**Table of minimum direct gap, maximum zone-centre phonon frequency without LO shift, density and volume per atom for crystals that contain cadmium**

This page collects the calculated minimum direct gap, maximum zone-centre phonon frequency without LO shift, density and volume per atom of 7 crystals that contain cadmium, obtained with revPBE+D3(BJ) in CP2K.

```
crystal            minimum direct gap (eV)  max. phonon at Γ, no LO shift (cm⁻¹)  density (g/cm³)  volume per atom (Å³)
Zn2Cd3SeS4 (R3m)                      0.72                                   332            4.839                 23.17
Cd3Hg2SeS4 (R3m)                      0.18                                   296            6.049                 25.96
Cd2HgSe2S (I-4m2)                     0.24                                   258            6.199                 27.48
Cd5TeSe4 (I-4m2)                      0.58                                   199            5.641                 29.60
Cd2PbSe2S (I-4m2)                     1.12                                   258            5.581                 30.85
Cd2TeSe (R3m)                         0.32                                   182            5.741                 31.20
CdPbTeSe (P3m1)                       1.07                                   176            6.137                 35.59
```

CdPbTeSe tops the table in volume per atom with 35.59 Å³, while Zn2Cd3SeS4 is at the bottom with 23.17 Å³. Where the volume per atom is larger, the maximum zone-centre phonon frequency without LO shift is usually lower.

Cd2PbSe2S and Cd5TeSe4 are an exception. With 30.85 Å³ against 29.60 Å³, Cd2PbSe2S has the larger volume per atom, yet its maximum zone-centre phonon frequency without LO shift of 258 cm⁻¹ is higher than the 199 cm⁻¹ of Cd5TeSe4. The 4 crystals that contain sulfur have a mean volume per atom of 26.87 Å³, the others one of 32.13 Å³. With 30.85 Å³ and 31.20 Å³, Cd2PbSe2S and Cd2TeSe are close in volume per atom, while their maximum zone-centre phonon frequency without LO shift is clearly apart (258 cm⁻¹ and 182 cm⁻¹).